Here we have 15 crystals of space group P-6m2. Their density, formation energy and mean nearest-neighbour distance were computed with SevenNet-l3i5, using SevenNet 0.13.0. The mean atomic mass column is not a result of the calculations but follows from the formula.

| crystal | density (g/cm³) | formation energy (eV/atom) | mean atomic mass (u) | mean nearest-neighbour distance (Å) |
|---|---|---|---|---|
| Sc6BiSb | 5.355 | -0.4365 | 75.06 | 3.187 |
| CdAuSn2 | 8.852 | -0.0674 | 136.70 | 2.882 |
| Sc2AlP3 | 3.196 | -1.0304 | 34.97 | 2.613 |
| FeCo7 | 8.990 | -0.0198 | 58.55 | 2.455 |
| ScHf4AlN2 | 10.218 | -1.0325 | 101.74 | 2.446 |
| LuYIr6BC3 | 15.354 | -0.0771 | 122.00 | 2.348 |
| Fe2AsP | 6.910 | -0.3164 | 54.40 | 2.345 |
| Ta2NbVC4 | 10.269 | -0.1571 | 69.22 | 2.234 |
| YCuSO | 3.914 | -1.5301 | 50.13 | 2.162 |
| HfZnIn2O6 | 7.170 | -1.9251 | 56.95 | 2.064 |
| MgHfIn2O6 | 6.701 | -2.1837 | 52.84 | 2.057 |
| Mg2ZnO3 | 3.885 | -2.2319 | 27.00 | 2.029 |
| Sc2CoSiN4 | 4.282 | -0.8235 | 29.12 | 1.920 |
| NaSrCO3F | 2.818 | -2.3510 | 27.09 | 1.825 |
| KZnCO3F | 3.331 | -1.7311 | 26.21 | 1.716 |

For the mean nearest-neighbour distance, the extremes are Sc6BiSb (3.187 Å) and KZnCO3F (1.716 Å). If you compare crystals two at a time, the one with the higher mean atomic mass mostly also has the larger mean nearest-neighbour distance. The tendency does not hold for Ta2NbVC4 and Sc2AlP3. The mean atomic mass is 69.22 u for Ta2NbVC4 and 34.97 u for Sc2AlP3, while the mean nearest-neighbour distance is 2.234 Å and 2.613 Å respectively, so the mean nearest-neighbour distance of Ta2NbVC4 is smaller.